# Values of maximum gap near the Fermi level and defect formation energy in point defects in crystals that contain hydrogen

This table covers 7 point defects in crystals that contain hydrogen. Their maximum gap near the Fermi level and defect formation energy were obtained from calculations with r2SCAN+D3(BJ) in VASP.

```
crystal   crystal structure                                     defect  max. gap near the Fermi level (eV)  defect formation energy (eV)
CdH2O2                P-3m1               Cd vacancy, cell of 29 atoms                               2.259                         6.260
H6C6Br3N             P2_1/m  C vacancy (site 6 of 6), cell of 31 atoms                               2.424                         4.074
ZnCdH4O4               P2/m  O vacancy (3-fold site), cell of 29 atoms                               3.351                         3.410
As3H5O10                P-1  O vacancy (site 2 of 5), cell of 35 atoms                               4.319                         2.852
LiHO                 P4/nmm           H interstitial, cell of 49 atoms                               4.475                         2.908
Mg2H2O3               P-3m1           O interstitial, cell of 29 atoms                               5.066                         1.712
BaP2H4O4               Ccce               Ba vacancy, cell of 43 atoms                               5.354                        12.104
```

The defect formation energy ranges from 1.712 eV for the O interstitial in Mg2H2O3 to 12.104 eV for the Ba vacancy in BaP2H4O4. In these crystals, the maximum gap near the Fermi level and the defect formation energy do not appear to be related in any clear way. The defects are neutral, and their energies refer to atoms exchanged with the pure elements.